We calculated the density, volume per atom and formation energy of 16 crystals of space group I4/mmm that contain oxygen. The method was SevenNet-l3i5, and the program was SevenNet.

```
crystal	density (g/cm³)	volume per atom (Å³)	formation energy (eV/atom)
Ti2Pb3O7	8.378	13.7	-2.06
Ba4ZrTiSn2O12	6.432	14.4	-2.68
Sr3Zr2O7	4.987	15.5	-3.12
Nd2SbO2	6.627	22.2	-2.60
Zr2Pb3O7	8.083	15.7	-2.13
Sn2Pb3O7	8.961	15.0	-1.29
Ta2O5	5.436	19.3	-2.72
Hf2Pb3O7	9.916	15.2	-2.27
Bi2TeO2	9.204	20.8	-0.91
RbCuO	4.048	22.6	-0.97
Cd2SiO4	6.944	10.8	-1.55
Hf2N2O	7.634	17.4	-2.27
Sr2TiO4	4.875	14.0	-3.05
Sr2RuO4	5.731	14.1	-2.08
Na2PbO2	5.803	16.3	-0.97
KCuO	3.240	20.3	-1.01
```

Knowing the volume per atom of a crystal here does not tell us much about its density. A crystal's density depends only on the mean atomic mass and the volume per atom. Divide the first, in u, by the second, in Å³. Multiplying by 1.6605 gives the density in g/cm³.